**Volume per atom, formation energy and density of states near the Fermi level for crystals of space group P4/mmm that contain ruthenium**

For 11 crystals of space group P4/mmm that contain ruthenium, VASP 6.6.1 calculations at the PBE level give the volume per atom, formation energy and density of states near the Fermi level shown below. The column of mean atomic mass follows directly from each formula.

```
crystal,volume per atom (Å³),mean atomic mass (u),formation energy (eV/atom),DOS within 0.2 eV of the Fermi level (states/eV per atom)
Al4CuRu,16.8,45.4,-0.29,0.36
VRuSi2,12.8,52.0,-0.40,0.84
Ti2AlRu,15.4,55.9,-0.50,1.02
Al2CoCuRu2,12.8,63.1,-0.24,1.13
BaRu2PbO6,13.0,64.3,-1.34,0.56
V2FeRu,12.8,64.7,-0.21,1.20
Fe2NiRu,12.3,67.9,0.14,1.70
NiAg2Ru,15.1,93.9,0.48,1.14
Ti2TaRu4Mo,15.1,97.1,-0.35,1.13
Ag2RhRu,15.9,104.9,0.67,1.78
CoRu2W,13.5,111.2,-0.02,0.86
```

Of all entries, Ag2RhRu has the highest formation energy (0.67 eV/atom) and BaRu2PbO6 the lowest (-1.34 eV/atom). The formation energy is mostly higher where the density of states near the Fermi level is higher. Compare Ti2AlRu with Al4CuRu. With 1.02 states/eV per atom, Ti2AlRu has the higher density of states near the Fermi level (against 0.36 states/eV per atom), yet its formation energy of -0.50 eV/atom is lower than the -0.29 eV/atom of Al4CuRu.